Calculated mean nearest-neighbour distance and surface energy are given for 16 films that contain vanadium, using SevenNet-0 as implemented in SevenNet.

\begin{tabular}{lrrrr}
\hline
crystal & crystal structure & film & mean nearest-neighbour distance (Å) & surface energy (J/m²) \\
\hline
VW(010) & Cmmm & 4.4 Å & 2.462 & 3.4 \\
V3Mn(010) & Cmmm & 4.2 Å & 2.364 & 3.2 \\
TaV(100) & P2\_1/m & 11.0 Å & 2.601 & 2.9 \\
TaNb3V2C6(100) & C2/m & 13.8 Å & 2.118 & 2.6 \\
TiV2W(110) & Heusler & 8.7 Å & 2.561 & 2.5 \\
VNiPt(010) & Imm2 & 7.3 Å & 2.505 & 2.1 \\
NbVCN(11-20) & P3m1 & 7.2 Å & 2.004 & 2.0 \\
ZrVMnOs(110) & F-43m & 6.6 Å & 2.595 & 2.0 \\
VAlFeCo(110) & F-43m & 8.0 Å & 2.407 & 1.9 \\
TiVSi4(010) & Amm2 & 3.5 Å & 2.481 & 1.8 \\
VMnAs(100) & P4/nmm & 3.6 Å & 2.454 & 1.4 \\
Ta2VN3(10-11) & P-62m & 9.6 Å & 1.955 & 1.2 \\
VZn3(111) & Cu3Au type & 8.7 Å & 2.659 & 1.1 \\
TiVSi2Ge2(100) & C2 & 4.2 Å & 2.536 & 1.1 \\
Sr2VO4(001) & I4/mmm & 19.2 Å & 2.126 & 0.6 \\
VInO4(010) & P2/c & 11.5 Å & 1.851 & 0.5 \\
\hline
\end{tabular}

With 3.4 J/m², the surface energy of VW(010) is the highest in the set. At the other end, VInO4(010) has 0.5 J/m². We see no systematic dependence of mean nearest-neighbour distance on surface energy here.